# Computed volume per atom and density across crystals of three elements

I run r2SCAN calculations in GPAW 26.7.0 for 15 crystals of three elements, and the table shows the resulting volume per atom and density. No calculation goes into the mean atomic mass. The formula fixes it.

```
crystal   structure  mean atomic mass (u)  volume per atom (Å³)  density (g/cm³)
Cs3RbH4       Pm-3m                 61.03                31.323              3.2
In2B3N5        Imm2                 33.21                 8.953              6.2
MgSnAs2       I-42d                 73.21                27.607              4.4
Al2TeS         Fmmm                 53.41                25.682              3.5
InCuTe2        P3m1                108.39                30.190              6.0
Ca3AsBr3      Pm-3m                 62.12                29.758              3.5
ZnCd3O4       P-6m2                 58.33                14.437              6.7
SiGe3Sn2       P3m1                 80.57                26.201              5.1
YInCu2      Heusler                 82.70                17.936              7.7
ZnCd2Te3         Pm                112.17                32.599              5.7
Al2CuRh      P4/mmm                 55.10                13.215              6.9
IrWO6        P4/mmm                 59.01                13.302              7.4
BaGaAu4      P6/mmm                165.82                23.734             11.6
Co4WMo        P-6m2                 85.92                11.767             12.1
Ga2TeSe      P4/mmm                 86.50                22.764              6.3
```

As a rule, though not a strict one, a crystal with a higher density has a smaller volume per atom. Compare BaGaAu4 with In2B3N5. The density is 11.6 g/cm³ for BaGaAu4 and 6.2 g/cm³ for In2B3N5. The volume per atom is 23.734 Å³ and 8.953 Å³. So BaGaAu4 has the higher density and yet the larger volume per atom.

Density is mean atomic mass over volume per atom, so BaGaAu4 ends up denser than In2B3N5 despite its larger volume per atom. Its atoms average 165.82 u, against 33.21 u for In2B3N5. InCuTe2 and Al2TeS break the trend too: InCuTe2 has the higher density (6.0 g/cm³ against 3.5 g/cm³), yet its volume per atom of 30.190 Å³ is larger than the 25.682 Å³ of Al2TeS. Although InCuTe2 takes up more room per atom than Al2TeS, it is the denser of the two. Its mean atomic mass is 108.39 u compared with 53.41 u, and that outweighs the larger volume. ZnCd2Te3 has the largest volume per atom in the table, 32.599 Å³, and In2B3N5 the smallest, 8.953 Å³.